## Calculated mean nearest-neighbour distance and lattice parameter c of crystals of space group R3 that contain oxygen

This section reports mean nearest-neighbour distance and lattice parameter c of 14 crystals of space group R3 that contain oxygen, computed with r2SCAN+D3(BJ)-ATM in the unnamed plane-wave code.

```
crystal    mean nearest-neighbour distance (Å)   c (Å)
YAl3O6                                    1.90  13.151
LaLuSc2O6                                 2.11  14.238
Y3AlO6                                    2.03  14.177
LaSc2BiO6                                 2.13  14.136
Sc3GaO6                                   1.99  14.708
Zn2SiSnO6                                 1.86  13.216
YGa3O6                                    1.96  13.652
YAlGaInO6                                 1.96  13.220
KLiTa2O6                                  2.01  13.873
HfZn2SiO6                                 1.86  13.458
HfZn2SnO6                                 2.03  14.042
SrCaTi2O6                                 1.98  15.307
KLiNb2O6                                  1.98  13.988
LiTa2AgO6                                 1.99  13.825
```

There is a tendency for the mean nearest-neighbour distance to be larger in crystals whose lattice parameter c is larger, with some exceptions. A counterexample is SrCaTi2O6 against HfZn2SnO6: its lattice parameter c is larger (15.307 Å against 14.042 Å), but its mean nearest-neighbour distance of 1.98 Å is smaller than the 2.03 Å of HfZn2SnO6.